# Calculated band gap, density and volume per atom for crystals of four elements

For 12 crystals of four elements I calculated the band gap, density and volume per atom with PBE, using ABINIT. The results are in the table below. I took the mean atomic mass straight from the formula, not from the calculations.

```
crystal            band gap (eV)  density (g/cm³)  mean atomic mass (u)  volume per atom (Å³)
HfVMnOs (F-43m)            0.000           13.356                   119                  14.8
Y2TaNbO8 (C2)              3.683            6.390                    48                  12.6
CdHgTeS (R3m)              0.000            6.233                   118                  31.5
AlGaSbN (Pmm2)             0.000            5.093                    58                  18.9
Ga3InAs3P (Pmm2)           0.168            4.930                    72                  24.4
Li2ZrTeO6 (R3)             2.712            4.918                    33                  11.1
Y2Sc3AlN6 (C2/m)           0.252            4.824                    35                  12.2
Ga2In2SbP3 (Cmm2)          0.000            4.686                    73                  25.9
Ga10SbAsP8 (Pm)            0.270            4.312                    57                  22.0
Al4SbPS3 (P-6m2)           0.000            3.117                    40                  21.1
CaLiAlF6 (P312)            7.627            2.866                    21                  12.1
Li3PSe2S2 (Fmm2)           1.789            2.597                    34                  21.9
```

I see a general tendency for a larger band gap to go with a lower mean atomic mass. Ga3InAs3P does not fit the trend. Compared with Al4SbPS3, its band gap is larger (0.168 eV against 0.000 eV), while its mean atomic mass is higher (72 u against 40 u). Averaged over the 3 crystals that contain lithium, the band gap is 4.043 eV, against 0.486 eV for the rest.

With PBE, volumes usually come out slightly too large, which makes the densities slightly too low.